Films that contain tellurium compared by ionisation energy, electron affinity and band gap

The following table brings together 11 films that contain tellurium, with ionisation energy, electron affinity and band gap for each, as calculated with LDA in the program CP2K. The geometry of each crystal came from an earlier relaxation with r2SCAN, a method other than the one used for the values here.

\begin{tabular}{lrrrrr}
\hline
crystal & crystal structure & film & ionisation energy (eV) & electron affinity (eV) & band gap (eV) \\
\hline
MgCdTe2(11-20) & P3m1 & 6.9 Å & 5.8 & 3.69 & 2.142 \\
La2SbTe3(100) & P4/nmm & 8.8 Å & 4.8 & 4.65 & 0.197 \\
Cd2HgTe2S(010) & Imm2 & 6.7 Å & 5.3 & 4.59 & 0.750 \\
Cd5Te4S(11-20) & R3m & 9.0 Å & 5.6 & 4.21 & 1.343 \\
MgHgTe2(11-20) & R3m & 4.6 Å & 5.7 & 3.65 & 2.049 \\
ZnCdHgTe3(010) & Imm2 & 9.0 Å & 5.2 & 4.07 & 1.165 \\
MgZn2Te3(11-20) & P3m1 & 4.4 Å & 5.8 & 3.17 & 2.595 \\
ZnHg4Te5(11-20) & R3m & 6.8 Å & 5.2 & 4.14 & 1.008 \\
KNaTe(001) & Pnma & 18.5 Å & 3.8 & 2.03 & 1.738 \\
ZnTe(10-10) & P6\_3mc & 7.4 Å & 5.4 & 3.89 & 1.460 \\
CdPb4Te4S(11-20) & R3m & 4.4 Å & 5.1 & 4.02 & 1.050 \\
\hline
\end{tabular}

In most cases, the crystals with the larger electron affinity turn out to be the ones with the smaller band gap. The comparison between MgCdTe2(11-20) and KNaTe(001) breaks the pattern. The electron affinity is 3.69 eV for MgCdTe2(11-20) and 2.03 eV for KNaTe(001), but the band gap of MgCdTe2(11-20), 2.142 eV, is larger than the 1.738 eV found for KNaTe(001). La2SbTe3(100) has the smallest band gap in the table (0.197 eV), and MgZn2Te3(11-20) the largest (2.595 eV).